Table of change in volume per atom and distance to the site's neighbours for titanium-doped crystals

Here you find 16 titanium-doped crystals with their change in volume per atom and distance to the site's neighbours, each calculated with PBEsol in the unnamed plane-wave code.

| crystal | crystal structure | defect | change in volume (%) | mean distance to neighbours (Å) |
|---|---|---|---|---|
| LuGaO3 | P6_3cm | Ti-doped, cell of 30 atoms | -2.062 | 2.1385 |
| Nb2Cu3O8 | P-1 | Ti-doped, cell of 26 atoms | -1.733 | 1.9984 |
| Zr5Al2C3 | R-3m | Ti-doped, cell of 30 atoms | -1.353 | 2.1559 |
| In2Si2O7 | C2/m | Ti-doped, cell of 44 atoms | -1.131 | 2.0486 |
| ScPdSb | half-Heusler | Ti-doped, cell of 24 atoms | -0.892 | 2.6644 |
| HfTa4C5 | R-3m | Ti-doped, cell of 40 atoms | -0.864 | 2.2281 |
| ZrO2 | Pca2_1 | Ti-doped, cell of 48 atoms | -0.811 | 2.0834 |
| Mg3Nb6O11 | P-3m1 | Ti-doped, cell of 40 atoms | -0.777 | 2.0692 |
| TaPd3 | I4/mmm | Ti-doped, cell of 36 atoms | -0.280 | 2.7621 |
| TaAl4Ir5 | P4/mmm | Ti-doped, cell of 40 atoms | -0.210 | 2.8347 |
| Pd | fcc | Ti-doped, cell of 27 atoms | -0.081 | 2.7073 |
| SrMoO4 | I4_1/a | Ti-doped, cell of 24 atoms | -0.077 | 1.8236 |
| MnPt3 | Cu3Au type | Ti-doped, cell of 32 atoms | 0.236 | 2.7320 |
| ScAl2Ga3As6 | P31m | Ti-doped, cell of 36 atoms | 0.635 | 2.4631 |
| TaV2 | cubic Laves | Ti-doped, cell of 24 atoms | 0.805 | 2.5574 |
| AlGa2N3 | Imm2 | Ti-doped, cell of 30 atoms | 0.805 | 1.9681 |

Of all entries, Ti-doped TaAl4Ir5 shows the largest distance to the site's neighbours (2.8347 Å) and Ti-doped SrMoO4 the smallest (1.8236 Å). This set of crystals shows no clear link between distance to the site's neighbours and change in volume per atom. The 6 crystals that contain oxygen have a mean distance to the site's neighbours of 2.0270 Å. The others average 2.5073 Å.